Below are 13 sheets that contain selenium with their in-plane Young's modulus, mean nearest-neighbour distance and band gap. We computed them with PBEsol, using the unnamed plane-wave code.

| crystal | in-plane Young's modulus (N/m) | mean nearest-neighbour distance (Å) | band gap (eV) |
|---|---|---|---|
| Ga5InTe2Se3S | 62.8 | 2.4626 | 1.6 |
| W3Te2Se4 | 113.3 | 2.5654 | 1.4 |
| Ti2WTe3Se3 | 59.1 | 2.5823 | 0.0 |
| ZrNbSnSe6 | 49.3 | 2.6205 | 0.0 |
| AlIn5TeSe3S2 | 52.2 | 2.5311 | 1.4 |
| Mo4Te4SeS3 | 107.6 | 2.5139 | 1.2 |
| Hf3SeS5 | 78.4 | 2.5378 | 0.9 |
| HfTiSe4 | 67.6 | 2.5713 | 0.0 |
| W3Te5Se | 98.9 | 2.6290 | 1.3 |
| GaSe | 71.8 | 2.4447 | 2.1 |
| SnPbSeS | 52.0 | 2.6566 | 1.1 |
| ZrSnTeSe2S | 44.7 | 2.6484 | 0.0 |
| Ga4In2Te2Se3S | 59.8 | 2.4735 | 1.8 |

Crystals with a larger band gap mostly have a smaller mean nearest-neighbour distance. Not all crystals follow this. SnPbSeS has a larger band gap than Ti2WTe3Se3, 1.1 eV against 0.0 eV. Its mean nearest-neighbour distance, 2.6566 Å, is still larger than the 2.5823 Å of Ti2WTe3Se3. For the 3 crystals that contain gallium, the band gap averages 1.8 eV. The remaining crystals average 0.7 eV.